For 6 crystals that contain sulfur, the formation energy, density and volume per atom given below were calculated with SevenNet-l3i5 using SevenNet. The column for mean atomic mass reflects only the formula of each crystal, not any calculated property.

\begin{tabular}{lrrrrr}
\hline
crystal & structure & formation energy (eV/atom) & mean atomic mass (u) & density (g/cm³) & volume per atom (Å³) \\
\hline
Be2Hg2SeS3 & P3m1 & -0.418 & 74 & 5.9 & 21.050 \\
TiSO & Cmmm & -1.940 & 32 & 3.7 & 14.441 \\
Mg2C2S3O3 & C2 & -1.062 & 22 & 1.9 & 18.481 \\
Zn2SeS & P-4m2 & -0.759 & 60 & 4.6 & 21.914 \\
Pb4Te2SeS & Pmm2 & -0.470 & 149 & 7.8 & 31.947 \\
AlInCu2S4 & P-3m1 & -0.522 & 50 & 3.9 & 21.126 \\
\hline
\end{tabular}

In most pairs of crystals, the one whose density is higher also has the larger volume per atom. One departure from the trend concerns Be2Hg2SeS3 and Zn2SeS. The density is 5.9 g/cm³ for Be2Hg2SeS3 and 4.6 g/cm³ for Zn2SeS, while the volume per atom is 21.050 Å³ and 21.914 Å³ respectively, so the volume per atom of Be2Hg2SeS3 is smaller.

A crystal's density is the ratio of the mean atomic mass to the volume per atom. For masses in u and volumes in Å³, this ratio multiplied by 1.6605 yields g/cm³. The 3 crystals that contain selenium have a mean volume per atom of 24.970 Å³. For the others, the mean is 18.016 Å³. Among the crystals listed, Pb4Te2SeS has the largest volume per atom, at 31.947 Å³, and TiSO the smallest volume per atom, at 14.441 Å³.